**Computed maximum atomic spin moment, change in volume per atom and distance to the site's neighbours for point defects in crystals that contain titanium**

For 9 point defects in crystals that contain titanium, the maximum atomic spin moment, change in volume per atom and distance to the site's neighbours given here were obtained from rev-vdW-DF2 calculations carried out with VASP 6.6.1.

| crystal | crystal structure | defect | max. spin moment of an atom (μB) | change in volume (%) | mean distance to neighbours (Å) |
|---|---|---|---|---|---|
| ZrTiSeS3 | P3m1 | V-doped, cell of 24 atoms | 0.843 | -3.543 | 2.41 |
| TiBr3 | R-3 | 12.5% Mn | 4.287 | 0.989 | 2.63 |
| TiMoTe2S2 | P-6m2 | In-doped, cell of 24 atoms | 0.183 | 4.127 | 2.98 |
| TiMoS4 | P-6m2 | V-doped, cell of 24 atoms | 0.687 | -1.388 | 2.36 |
| HfTiS4 | P3m1 | V-doped, cell of 24 atoms | 0.895 | -0.939 | 2.41 |
| TiPtTe2Se2 | P-3m1 | 12.5% Br | 0.223 | -0.246 | 2.71 |
| TiTe2 | CdI2 type | V-doped, cell of 27 atoms | 1.357 | -0.596 | 2.74 |
| TiCl3 | R-3 | 25% Co | 2.335 | -0.854 | 2.40 |
| Zr2TiVS8 | P-3m1 | Se-doped, cell of 36 atoms | 1.111 | 0.681 | 2.58 |

The maximum atomic spin moment ranges from 0.183 μB for In-doped TiMoTe2S2 up to 4.287 μB for TiBr3 with 12.5% Mn. Within this set, knowing the distance to the site's neighbours of a crystal says little about its maximum atomic spin moment.